## Computed mean nearest-neighbour distance and surface energy for films with (010) faces

This brief covers 9 films with (010) faces. Their mean nearest-neighbour distance and surface energy, as listed in the table, were calculated with MEAM in LAMMPS.

```
crystal        crystal structure    film  mean nearest-neighbour distance (Å)  surface energy (J/m²)
VPt2(010)                   Immm   3.8 Å                                2.552                    3.1
Fe5Ni(010)                  Cmmm  18.1 Å                                2.459                    2.3
Fe2Co(010)                  Fmmm   6.0 Å                                2.423                    2.3
Ni3Pd(010)                P2_1/m   3.6 Å                                2.471                    1.8
Ni2Pd(010)                  Immm   7.0 Å                                2.528                    1.8
Cu3Pt(010)                  C2/m   4.1 Å                                2.457                    1.6
NiCu2(010)                  Immm   9.0 Å                                2.495                    1.5
Al3CoNi2(010)             P2_1/m   8.0 Å                                2.433                    1.5
NiCu5(010)                  C2/m   7.5 Å                                2.471                    1.4
```

For these crystals, surface energy and mean nearest-neighbour distance vary largely independently of one another.